This update covers 7 point defects in crystals that contain oxygen, with the density of states near the Fermi level, defect formation energy, outward shift of the neighbours and maximum shift of a host atom of each calculated with PBE in VASP 6.6.1.

```
crystal    crystal structure                                                     defect  DOS within 0.4 eV of the Fermi level (states/eV per atom)  defect formation energy (eV)  mean outward shift of neighbours (Å)  max. shift of a host atom (Å)
IrRu3O8                 C2/m                  O vacancy (site 3 of 3), cell of 23 atoms                                                       0.64                           3.6                                  -0.1                            0.1
ReWO6                 P4/mmm                  O vacancy (next to 2 W), cell of 31 atoms                                                       0.27                           3.7                                   0.1                            0.1
WSiGe2O8                Immm                        Si-on-Ge antisite, cell of 24 atoms                                                       0.23                          -2.4                                  -0.1                            0.1
Ag2O               CdI2 type                               Ag vacancy, cell of 26 atoms                                                       0.62                           1.2                                   0.2                            0.2
LiInMo3O8               P3m1  O vacancy (next to 1 In, 1 Li and 2 Mo), cell of 25 atoms                                                       0.04                           4.7                                  -0.1                            0.4
IrRuMo2O8               Cmmm        O vacancy (next to 1 Ir and 2 Mo), cell of 23 atoms                                                       0.56                           4.1                                  -0.4                            0.5
HfWO5                     Pm                  O vacancy (site 3 of 5), cell of 27 atoms                                                       0.17                           4.3                                   0.2                            1.4
```

Where the defect formation energy is higher, the maximum shift of a host atom is usually larger too. The trend does not hold for the O vacancy in ReWO6 compared with the Ag vacancy in Ag2O. With 3.7 eV against 1.2 eV, the O vacancy in ReWO6 has the higher defect formation energy, but its maximum shift of a host atom of 0.1 Å is smaller than that of the Ag vacancy in Ag2O, which is 0.2 Å.